# Formation energy, basal-plane thermal expansion coefficient at 300 K and Grüneisen parameter across crystals of two elements

We ran PET-OMAD-S calculations in UPET on 6 crystals of two elements, and the table shows the resulting formation energy, basal-plane thermal expansion coefficient at 300 K and Grüneisen parameter.

| crystal | structure | formation energy (eV/atom) | basal-plane thermal expansion coefficient at 300 K (×10⁻⁶/K) | Grüneisen parameter at 300 K |
|---|---|---|---|---|
| SrGe2 | CdI2 type | -0.5417 | 40 | 1.089 |
| TiS | NiAs type | -1.6044 | 17 | 1.859 |
| LuAg2 | I4/mmm | -0.3198 | 12 | 1.920 |
| VSi2 | I4/mmm | -0.5374 | 8 | 1.622 |
| ReB2 | P6_3/mmc | -0.4621 | 4 | 1.359 |
| AlAg | NiAs type | -0.0925 | 4 | 0.627 |

As a rule of thumb for this table, a larger basal-plane thermal expansion coefficient at 300 K goes along with a lower formation energy, though not in every case. One exception to this is SrGe2, which has a larger basal-plane thermal expansion coefficient at 300 K than TiS (40 ×10⁻⁶/K against 17 ×10⁻⁶/K), yet its formation energy of -0.5417 eV/atom is higher than the -1.6044 eV/atom of TiS. Of all the crystals in the table, AlAg has the highest formation energy at -0.0925 eV/atom, while TiS has the lowest at -1.6044 eV/atom.